Computed band gaps for a set of crystals that contain sulfur

The table below collects the calculated band gaps of 10 crystals that contain sulfur, obtained with PBEsol in Elk 10.4.9. Prior to the calculations, PBE was used to relax the crystal structures. The mean atomic mass in the table is not a result of the calculations but follows from the formula.

| crystal | band gap (eV) | mean atomic mass (u) |
|---|---|---|
| Mg2SO (P4/mmm) | 2.958 | 24 |
| MgS (rock salt) | 2.672 | 28 |
| Sc3BePS4 (P-43m) | 1.280 | 34 |
| MgCdS2 (R3m) | 1.711 | 50 |
| AsS (rock salt) | 0.000 | 53 |
| Zn2SeS (P-4m2) | 1.350 | 60 |
| SnS (rock salt) | 0.000 | 75 |
| Cd3TeS2 (I-4m2) | 0.380 | 88 |
| CdHgSeS (P3m1) | 0.000 | 106 |
| Hg3TeS2 (I-4m2) | 0.000 | 132 |

On average, the band gap is 2.447 eV for the 3 crystals that contain magnesium, against 0.430 eV for the rest. In general, a larger band gap goes with a lower mean atomic mass, though not in every case. An exception appears with Cd3TeS2 and AsS. Although Cd3TeS2 has the larger band gap (0.380 eV against 0.000 eV), its mean atomic mass of 88 u is higher than the 53 u of AsS.